The table below lists the work function and density of states near the Fermi level of 10 sheets that contain tantalum, as calculated with optB86b-vdW in VASP. It should be mentioned that the crystal structures had been relaxed with PBE+D3(BJ) before these values were calculated.

| crystal | form | work function (eV) | DOS within 0.2 eV of the Fermi level (states/eV per atom) |
|---|---|---|---|
| TaS2 | turned 180°, S over S | 6.1 | 0.75 |
| TaSe2 | single layer | 4.8 | 0.62 |
| HfTaTe2S2 | 2 layers | 4.8 | 0.51 |
| TaWS4 | 2 layers | 6.0 | 0.45 |
| TaSnSe2S2 | 2 layers | 5.6 | 0.41 |
| TaSnSe4 | 2 layers | 5.5 | 0.40 |
| ZrHfTaSe6 | 2 layers | 5.1 | 0.33 |
| TaW3S8 | 2 layers | 5.9 | 0.31 |
| Zr3TaSe8 | 2 layers | 5.2 | 0.31 |
| Ta2PdSe5 | 2 layers | 5.2 | 0.19 |

Averaged over the 5 crystals that contain sulfur, the work function is 5.7 eV. For the remaining crystals the mean is 5.2 eV. In this table, the density of states near the Fermi level and the work function show no clear relation to each other.